The table lists the shear modulus, elastic constant C11, elastic constant C44 and elastic constant C33 of 8 crystals that contain phosphorus. All values were calculated with PET-OMat-S in UPET 0.3.1.

| crystal | structure | shear modulus (GPa) | C11 (GPa) | C44 (GPa) | C33 (GPa) |
|---|---|---|---|---|---|
| Hf2Ge2PI | P4mm | 47 | 180.0 | 54 | 72.47 |
| Ba2Pd4As3P | P4mm | 26 | 123.5 | 22 | 73.18 |
| MgCuPI | P4/mmm | 14 | 85.9 | 22 | 105.74 |
| Al5Sb2As2P | R3m | 34 | 107.0 | 31 | 124.02 |
| Ga3In4AsP6 | R3m | 35 | 111.0 | 31 | 130.38 |
| Al3SbPN | P3m1 | 25 | 88.1 | 30 | 161.91 |
| In6PN5 | P3m1 | 42 | 160.2 | 37 | 183.38 |
| Ta3P2C | R32 | 106 | 326.2 | 127 | 404.90 |

The highest shear modulus in the table belongs to Ta3P2C, with 106 GPa. The lowest belongs to MgCuPI, with 14 GPa. Crystals with a higher elastic constant C44 mostly have a higher shear modulus as well. An exception appears with Al3SbPN and Ba2Pd4As3P. With 30 GPa, Al3SbPN has the higher elastic constant C44, while Ba2Pd4As3P has 22 GPa. The shear modulus of Al3SbPN, 25 GPa, is lower than the 26 GPa of Ba2Pd4As3P.